# Calculated mean nearest-neighbour distance, minimum direct gap and ionisation energy of films that contain gallium

Calculations with PBEsol in VASP give the mean nearest-neighbour distance, minimum direct gap and ionisation energy of the 15 films that contain gallium listed in the table below.

```
crystal	crystal structure	film	mean nearest-neighbour distance (Å)	minimum direct gap (eV)	ionisation energy (eV)
GaIn2As3(010)	Cc	6.3 Å	2.504	0.7	4.97
GaInAsP(11-20)	R3m	4.1 Å	2.385	1.8	5.37
Ga2InSb3(11-20)	P3m1	4.4 Å	2.642	1.3	4.84
GaN(110)	zinc blende	8.0 Å	1.900	1.7	5.79
GaAlSb2(010)	Pmc2_1	7.5 Å	2.631	0.7	4.73
Y3GaO6(0001)	–	10 Å, Ga at the surface	2.066	3.9	6.44
Al2Ga3AsP4(010)	Cm	7.8 Å	2.343	1.4	5.44
LiGaO2(11-20)	R-3m	4.4 Å	1.896	2.1	5.51
GaAl3N4(010)	Cm	7.8 Å	1.850	2.5	5.75
NbGaO4(110)	C2/m	7.2 Å	1.837	3.6	7.36
GaAlN2(001)	–	8 Å, Al at the surface	2.033	2.5	4.95
ScGaN2(11-20)	P3m1	10.1 Å	1.946	1.9	4.39
Sc2GaN3(010)	Immm	6.7 Å	2.162	1.0	4.10
GaBSbAs(11-20)	R3m	3.8 Å	2.156	1.3	5.15
Ga3In2SbAs4(100)	I-4m2	8.4 Å	2.518	0.5	4.51
```

A larger minimum direct gap mostly goes together with a smaller mean nearest-neighbour distance in this table, although some crystals depart from this. The tendency does not hold for Y3GaO6(0001) and LiGaO2(11-20). Here the crystal with the larger minimum direct gap, Y3GaO6(0001) (3.9 eV against 2.1 eV), has the larger mean nearest-neighbour distance: 2.066 Å against 1.896 Å. The largest mean nearest-neighbour distance in the table belongs to Ga2InSb3(11-20) (2.642 Å), the smallest to NbGaO4(110) (1.837 Å).